Calculations with PET-MAD-S 1.6 in UPET supplied the mean nearest-neighbour distance and surface energy shown here for 15 films that contain thorium.

| crystal | crystal structure | film | mean nearest-neighbour distance (Å) | surface energy (J/m²) |
|---|---|---|---|---|
| ThReB4(010) | Cmmm | 9.5 Å | 2.02 | 2.5 |
| ThRu2B2(001) | Fddd | 5.0 Å | 2.14 | 2.1 |
| ThPt2B2C(100) | I4/mmm | 3.8 Å | 1.88 | 1.9 |
| ThRh2Si2(100) | I4/mmm | 4.1 Å | 2.41 | 1.9 |
| ThCu2Ge2(100) | I4/mmm | 6.2 Å | 2.55 | 1.6 |
| ThRhSi3(100) | I4mm | 6.4 Å | 2.51 | 1.3 |
| Th2Cu(101) | I4/mcm | 11.1 Å | 2.89 | 1.3 |
| ThAg2(11-20) | P6/mmm | 9.6 Å | 2.93 | 1.3 |
| Th2Ag(101) | I4/mcm | 11.3 Å | 3.07 | 1.3 |
| Th2Al(101) | I4/mcm | 11.2 Å | 3.05 | 1.3 |
| ThCd2(11-20) | P6/mmm | 12.6 Å | 3.06 | 1.1 |
| ThCd3(0001) | P6_3/mmc | 7.3 Å | 3.14 | 1.1 |
| Th3LaZn2(110) | Fmm2 | 4.8 Å | 2.95 | 1.1 |
| ThSb2(100) | P4/nmm | 4.4 Å | 3.01 | 0.8 |
| ThS2(001) | Pnma | 8.6 Å | 2.80 | 0.6 |

Among all entries, ThCd3(0001) shows the largest mean nearest-neighbour distance (3.14 Å) and ThPt2B2C(100) the smallest (1.88 Å). Crystals with a larger mean nearest-neighbour distance mostly have a lower surface energy, though there are exceptions. For Th2Ag(101) (mean nearest-neighbour distance 3.07 Å, surface energy 1.3 J/m²) and ThS2(001) (mean nearest-neighbour distance 2.80 Å, surface energy 0.6 J/m²), the tendency fails: the larger mean nearest-neighbour distance belongs to Th2Ag(101), yet its surface energy is higher.